**Minimum direct gaps of crystals that contain bromine**

For 9 crystals that contain bromine, we calculate the minimum direct gaps with r2SCAN, running the calculations in VASP, and collect the results in the table below. Before these calculations, PBEsol relaxes the crystal structures. The formula alone fixes the mean atomic mass, so this column is not a computed result.

```
crystal               structure  minimum direct gap (eV)  mean atomic mass (u)
K2BrClO6                     Cm                      4.2                 28.95
Ca2BrN                     R-3m                      2.8                 43.52
CaBr2                      Pnnm                      5.2                 66.63
Cs2SnPbBr3Cl3              Pmmm                      1.2                 93.78
CsSnBr3        cubic perovskite                      0.5                 98.27
Rb2SnPbIBr5                Pmmm                      0.9                102.33
CsLiPb2Br6               P4/mmm                      2.0                103.37
CsPbBr3                  I4/mcm                      2.1                115.96
Cs2SnI5Br                  I4mm                      0.3                122.10
```

The minimum direct gap ranges from 0.3 eV for Cs2SnI5Br up to 5.2 eV for CaBr2. Where the minimum direct gap is larger, the mean atomic mass tends to be lower. The trend does not hold for CsPbBr3 and CsSnBr3. The minimum direct gap of CsPbBr3 (2.1 eV) exceeds that of CsSnBr3 (0.5 eV), while the mean atomic mass of CsPbBr3 (115.96 u) is higher than the 98.27 u of CsSnBr3. Among the crystals, 4 contain tin. Their mean minimum direct gap is 0.7 eV, against 3.3 eV for all the others.